The table lists the effective electron mass and volume per atom of 16 crystals of space group Pnma, which I calculated with PBEsol in VASP 6.6.1.

```
crystal,electron mass (mₑ),volume per atom (Å³)
CaF2,0.54,12.216
YGaO3,0.46,10.941
PbZrO3,0.38,13.933
SrMgO2,0.36,13.126
BaHfS3,0.27,23.802
Li3NbO4,0.74,11.556
SrSnO3,0.40,13.287
Na2S,0.25,20.914
GdScO3,3.46,12.347
Li2HClO,0.57,14.468
BaGaBO4,0.43,12.345
Al2SnO5,0.35,11.740
K2SnO3,0.41,17.398
LiScO2,1.29,11.529
Li3PO4,0.62,9.828
BiSeCl,0.33,27.739
```

Most crystals with a larger effective electron mass have a smaller volume per atom. This does not hold for Li2HClO and Al2SnO5. With 0.57 mₑ against 0.35 mₑ, Li2HClO has the larger effective electron mass, yet its volume per atom is larger: 14.468 Å³ against 11.740 Å³. GdScO3 likewise does not follow the tendency when compared with YGaO3. Its effective electron mass is larger (3.46 mₑ versus 0.46 mₑ), but its volume per atom is larger (12.347 Å³ versus 10.941 Å³). The mean volume per atom is 12.708 Å³ for the 12 crystals that contain oxygen and 21.168 Å³ for the remaining ones.